The table below lists the density, mean nearest-neighbour distance and band gap of 11 crystals of space group P4/mmm that contain chlorine, which I calculated with PBE in VASP.

| crystal | density (g/cm³) | mean nearest-neighbour distance (Å) | band gap (eV) |
|---|---|---|---|
| K2TaCl2F4 | 3.042 | 2.4236 | 0.00 |
| Cs2WCl2F4 | 4.534 | 2.5302 | 0.00 |
| Cs2AlCuCl6 | 3.409 | 2.6142 | 0.00 |
| Cs2PdCl4 | 3.108 | 2.6952 | 1.68 |
| Rb2NaBiCl6 | 2.996 | 2.8500 | 1.62 |
| Ca2SnPCl3 | 2.903 | 2.8637 | 0.00 |
| K2HgSnCl6 | 3.130 | 2.8910 | 0.00 |
| CdPbCl4 | 4.805 | 2.9204 | 2.03 |
| Cs2CdPbCl6 | 3.920 | 2.9309 | 2.01 |
| NaSnBr2Cl | 2.965 | 3.0759 | 0.50 |
| Cs4RbBr2Cl3 | 3.834 | 3.6532 | 4.37 |

- As a rough rule, the larger the band gap, the larger the mean nearest-neighbour distance, with some exceptions.
- Not every pair fits. For Cs2PdCl4 and K2HgSnCl6 the band gap is 1.68 eV and 0.00 eV, the mean nearest-neighbour distance 2.6952 Å and 2.8910 Å, so Cs2PdCl4 has the smaller mean nearest-neighbour distance in spite of its larger band gap.
- Here is another case that does not fit. Compared with NaSnBr2Cl, CdPbCl4 has the larger band gap, 2.03 eV against 0.50 eV, and still its mean nearest-neighbour distance is smaller: 2.9204 Å as opposed to 3.0759 Å.
- I find the largest mean nearest-neighbour distance for Cs4RbBr2Cl3, at 3.6532 Å, and the smallest for K2TaCl2F4, at 2.4236 Å.